I calculated the minimum direct gap and ionisation energy for 13 films with (10-10) faces with r2SCAN, using the unnamed plane-wave code, and put the results in the table below.

\begin{tabular}{lrrrr}
\hline
crystal & crystal structure & film & minimum direct gap (eV) & ionisation energy (eV) \\
\hline
SiC(10-10) & wurtzite & 16.1 Å, H-capped & 3.360 & 5.1 \\
SiO2(10-10) & P3\_121 & 7.2 Å & 2.771 & 7.6 \\
CsIBr2(10-10) & R-3m & 14.8 Å & 2.148 & 6.1 \\
Zn3Cd3TeSe3S2(10-10) & P31m & 18.9 Å & 1.830 & 5.8 \\
ZnO(10-10) & wurtzite & 5.7 Å & 1.675 & 5.9 \\
AlInCu2O4(10-10) & P-3m1 & 5.3 Å & 1.532 & 4.9 \\
InP(10-10) & wurtzite & 10.8 Å & 1.377 & 5.4 \\
Ge(10-10) & P6\_3/mmc & 6.9 Å, H-capped & 1.307 & 4.6 \\
GaAs(10-10) & wurtzite & 17.5 Å & 1.181 & 5.1 \\
Ge3Sn(10-10) & P-3m1 & 7.2 Å, H-capped & 0.857 & 4.5 \\
AcN(10-10) & wurtzite & 14.7 Å & 0.631 & 1.8 \\
Sc2InN3(10-10) & P-3m1 & 8.4 Å & 0.474 & 3.7 \\
In6PN5(10-10) & P31m & 16.4 Å & 0.457 & 5.1 \\
\hline
\end{tabular}

As a rule, a larger minimum direct gap goes along with a higher ionisation energy in this table, though it doesn't hold for every pair. It doesn't hold for SiC(10-10) and ZnO(10-10). With 3.360 eV against 1.675 eV, SiC(10-10) has the larger minimum direct gap of the two, yet its ionisation energy (5.1 eV) is lower than that of ZnO(10-10) (5.9 eV). At the top end for minimum direct gap is SiC(10-10) with 3.360 eV. At the bottom is In6PN5(10-10) with 0.457 eV.